### Table of minimum optical phonon frequency, maximum zone-centre phonon frequency without LO shift, volume per atom and band gap for crystals that contain sodium

This memo covers 8 crystals that contain sodium. For each one the table gives the minimum optical phonon frequency, maximum zone-centre phonon frequency without LO shift, volume per atom and band gap, calculated with PBE in VASP.

| crystal | min. optical phonon at Γ (cm⁻¹) | max. phonon at Γ, no LO shift (cm⁻¹) | volume per atom (Å³) | band gap (eV) |
|---|---|---|---|---|
| Na2PbPN (P4/mmm) | −108.56 | 426.73 | 19.8 | 0.00 |
| NaAs (P4/mmm) | 125.81 | 205.90 | 20.6 | 0.00 |
| NaLiTe (P4/nmm) | 69.79 | 351.87 | 25.3 | 2.25 |
| KNa2PS4 (I-42m) | 67.69 | 515.19 | 25.8 | 2.64 |
| NaAuTe (P4/nmm) | −38.25 | 143.60 | 25.9 | 0.00 |
| NaYSe2 (R-3m) | 113.01 | 212.92 | 26.0 | 1.87 |
| KNa2Cl3 (Immm) | 61.80 | 199.87 | 26.3 | 4.86 |
| CsNaICl (R3m) | 43.52 | 133.30 | 39.3 | 3.51 |

The data show a positive link between volume per atom and band gap, although some crystals may not follow it. An example against the trend: NaAuTe has a larger volume per atom than NaLiTe, 25.9 Å³ compared with 25.3 Å³, and still a smaller band gap, 0.00 eV compared with 2.25 eV. A close match in volume per atom does not mean a close match in band gap. NaAuTe (25.9 Å³) and KNa2Cl3 (26.3 Å³) show this, with band gaps of 0.00 eV and 4.86 eV.

The phonon table uses negative numbers for imaginary frequencies. If the table contains one, the structure is not stable in the form shown, and I treat it accordingly. I cannot judge from these calculations whether each of these crystals can be made. Some exist only as calculated structures on paper.